Calculated mean nearest-neighbour distance, minimum optical phonon frequency and maximum zone-centre phonon frequency without LO shift of crystals of 5 elements

Using UPET and PET-OMat-S, we obtained the mean nearest-neighbour distance, minimum optical phonon frequency and maximum zone-centre phonon frequency without LO shift of 12 crystals of 5 elements, listed in the table that follows. We include the mean atomic mass for reference. It is obtained from the formula, not computed.

```
crystal                mean nearest-neighbour distance (Å)  mean atomic mass (u)  min. optical phonon at Γ (cm⁻¹)  max. phonon at Γ, no LO shift (cm⁻¹)
RbKInAgCl6 (F-43m)                                    2.80                  56.0                            -53.7                                   268
MgCdWGeO6 (R3)                                        2.00                  48.9                             53.0                                   789
AlGaNi2Cu2Ru2 (P4mm)                                  2.51                  67.9                             88.4                                   317
AlGaCu2Rh2Ru2 (P4mm)                                  2.57                  79.0                             87.8                                   303
Hf4TiSi2GeO16 (P-4m2)                                 1.78                  47.8                             74.7                                   997
KScTaBiO6 (P4mm)                                      2.15                  57.0                           -212.4                                   751
CdCuAgSiTe4 (I-4)                                     2.64                 102.8                             32.6                                   332
SrZrTiPbO6 (F-43m)                                    2.17                  53.0                           -132.1                                   805
SrMnFeAsO6 (R3)                                       1.95                  36.9                             93.2                                   640
PtGe3Te2SeS (Pm)                                      2.65                  97.4                             16.8                                   234
GaIn3Sb2AsP (Pmm2)                                    2.62                  95.4                             43.0                                   284
ZrTi2NbSi6Ge2 (C2)                                    2.59                  49.5                            139.1                                   381
```

- The mean nearest-neighbour distance ranges from 1.78 Å for Hf4TiSi2GeO16 to 2.80 Å for RbKInAgCl6.
- Crystals with a larger mean nearest-neighbour distance mostly show a lower maximum zone-centre phonon frequency without LO shift, although not every pair need follow this.
- One exception is given by SrZrTiPbO6 and SrMnFeAsO6: the mean nearest-neighbour distance is larger for SrZrTiPbO6 (2.17 Å) than for SrMnFeAsO6 (1.95 Å), while the maximum zone-centre phonon frequency without LO shift is higher for SrZrTiPbO6 (805 cm⁻¹) than for SrMnFeAsO6 (640 cm⁻¹).

We list imaginary phonon frequencies as negative numbers in the table. Any negative entry therefore shows that the structure is unstable in this form.